For 11 films with (010) faces, I calculated the band gap and electron affinity with HSE06+D3(BJ) as implemented in VASP 6.6.1. The results are collected in the following table. I took the geometries from a prior relaxation with PBEsol.

| crystal | crystal structure | film | band gap (eV) | electron affinity (eV) |
|---|---|---|---|---|
| AlH3(010) | Pnnm | 3.7 Å | 4.4 | 2.537 |
| LaCO(010) | C2/m | 7.9 Å | 4.2 | 1.166 |
| Mg4TeSe3(010) | Cm | 4.3 Å | 3.9 | 2.939 |
| SrCaH4(010) | Pmc2_1 | 13.9 Å | 3.5 | 1.001 |
| MgSnO2(010) | P2_1/m | 7.0 Å | 2.7 | 2.491 |
| Al2In3SbAs4(010) | Cm | 4.3 Å | 2.3 | 3.376 |
| GeSnN2(010) | Ima2 | 7.7 Å | 2.1 | 2.983 |
| LiAsSe2(010) | Cc | 10.8 Å | 1.4 | 4.174 |
| BiSbTe2S(010) | Cm | 8.4 Å | 1.0 | 3.997 |
| CdHg2Te3(010) | Imm2 | 20.7 Å | 1.0 | 4.425 |
| In3Sb2P(010) | Imm2 | 6.7 Å | 0.9 | 4.276 |

Crystals with a larger band gap tend to have a smaller electron affinity, although the trend is not without exceptions. This does not hold for AlH3(010) and SrCaH4(010). Although the band gap of AlH3(010) is larger (4.4 eV compared with 3.5 eV), its electron affinity of 2.537 eV is larger than the 1.001 eV of SrCaH4(010). Of the crystals in the table, AlH3(010) has the largest band gap (4.4 eV) and In3Sb2P(010) the smallest (0.9 eV).